# Films with (110) faces: ionisation energy, electron affinity and band gap

Calculations with HSE06 in VASP gave the ionisation energy, electron affinity and band gap of 10 films with (110) faces, which are collected in this table. The geometries used here came from an earlier relaxation with r2SCAN.

```
crystal       crystal structure    film  ionisation energy (eV)  electron affinity (eV)  band gap (eV)
ThSiO4(110)            I4_1/amd  10.1 Å                   8.078                     2.3            5.8
ScAsO4(110)            I4_1/amd   7.1 Å                   9.010                     3.8            5.2
AlN(110)            zinc blende   6.2 Å                   6.545                     2.8            3.8
NaH(110)              rock salt   8.5 Å                   4.732                     1.1            3.6
MgZnO2(110)              P4/mmm  12.7 Å                   5.482                     2.5            2.9
K2O(110)           antifluorite  11.2 Å                   3.245                     1.3            2.0
Ga2GeS(110)               I-42d  15.8 Å                   5.301                     3.7            1.6
GaSb(110)           zinc blende   8.6 Å                   4.917                     3.7            1.2
SnPbTe2(110)             P4/mmm   9.6 Å                   4.416                     3.7            0.7
NbN(110)                 I4_1md   6.1 Å                   3.127                     2.4            0.7
```

A mean band gap of 4.0 eV was found for the 4 crystals that contain oxygen, compared with 1.9 eV for the remaining ones. Crystals with a larger band gap mostly had a higher ionisation energy as well. The tendency did not hold for NaH(110) and Ga2GeS(110). NaH(110) had a band gap of 3.6 eV and an ionisation energy of 4.732 eV, while Ga2GeS(110) had 1.6 eV and 5.301 eV, so the larger band gap came with the lower ionisation energy.